In the following table I have gathered the density and volume per atom of 12 crystals of three elements, which were obtained from PBE calculations carried out in VASP. While the other values come from the calculations, the mean atomic mass is fixed by the formula of each crystal.

```
crystal          structure  mean atomic mass (u)  density (g/cm³)  volume per atom (Å³)
NaAu2Pb2            I4/mmm                   166              9.2                  30.2
CsPtS                P-6m2                   120              7.2                  27.5
RuWAs3    cubic perovskite                   102              7.6                  22.3
In2Te2O             I4/mmm                   100              5.6                  29.7
Ba2TaS4             P6/mmm                    83              3.3                  41.6
KPrBr4              P4/mmm                    83              4.0                  34.7
Mo2Se2S              P-6m2                    76              5.1                  24.9
BeSiSb2                R3m                    70              4.7                  25.0
LuBeSi4             P4/mmm                    49              5.0                  16.4
ZrSn3O8               Cmmm                    48              6.2                  12.8
InBS2                P-3m1                    47              4.7                  16.8
Li4MoAs2            I4/mmm                    39              3.4                  19.2
```

At 41.6 Å³, the volume per atom of Ba2TaS4 is the largest in the table, whereas ZrSn3O8 has the smallest volume per atom, with 12.8 Å³. There is a tendency in the table for a higher mean atomic mass to go together with a larger volume per atom, even if not every crystal fits it. CsPtS does not follow this trend, however: its mean atomic mass is higher than that of Ba2TaS4 (120 u against 83 u), yet its volume per atom, 27.5 Å³, is smaller than the 41.6 Å³ of Ba2TaS4. It is known that PBE tends to overestimate volumes slightly, so the resulting densities are somewhat too low.